### Net spin moments per atom, crystals of space group Fm-3m

Calculated with PBE+U in GPAW: net spin moments per atom for 8 crystals of space group Fm-3m. The input structures are PBEsol relaxed structures. The mean atomic mass column comes from the formula, not from the calculations.

\begin{tabular}{lrr}
\hline
crystal & net moment per atom (μB) & mean atomic mass (u) \\
\hline
Na3CoF6 & 0.400 & 24.2 \\
KNa2CrF6 & 0.300 & 25.1 \\
KNa2CoF6 & 0.400 & 25.8 \\
Rb2KCrF6 & 0.300 & 37.6 \\
Sr2VSbO6 & 0.200 & 44.4 \\
Ba2FeMoO6 & 0.400 & 52.2 \\
Fe2SnPbO6 & 0.824 & 53.4 \\
CuWPb2O6 & 0.100 & 75.8 \\
\hline
\end{tabular}

The largest net spin moment per atom belongs to Fe2SnPbO6 (0.824 μB), the smallest net spin moment per atom to CuWPb2O6 (0.100 μB). Sorting by net spin moment per atom gives no clear trend in mean atomic mass.